# Calculated maximum atomic spin moments of crystals of space group P4/mbm

Using VASP 6.6.1 with r2SCAN, the maximum atomic spin moments were calculated for 6 crystals of space group P4/mbm, and the results are gathered in the table. Before these calculations, all structures were relaxed with PBEsol. Unlike the other columns, the mean atomic mass comes from the formula alone rather than from the calculations.

```
crystal    mean atomic mass (u)  max. spin moment of an atom (μB)
MnFeB                        41                              2.22
Sr2NbRuO6                    47                              0.92
Nb2MnB2                      52                              0.98
Mn2Ga5                       65                              2.77
MnW2B2                       89                              2.47
Gd2Pd2Pb                    147                              6.85
```

The mean atomic mass and the maximum atomic spin moment tend to rise together, with a higher mean atomic mass generally accompanied by a larger maximum atomic spin moment. Not every crystal follows this pattern. Compare Sr2NbRuO6 and MnFeB, whose mean atomic mass values are 47 u and 41 u, respectively. Although the mean atomic mass of Sr2NbRuO6 is higher, its maximum atomic spin moment (0.92 μB) is smaller than that of MnFeB (2.22 μB). Among these crystals, Gd2Pd2Pb has the largest maximum atomic spin moment at 6.85 μB, while Sr2NbRuO6 has the smallest at 0.92 μB.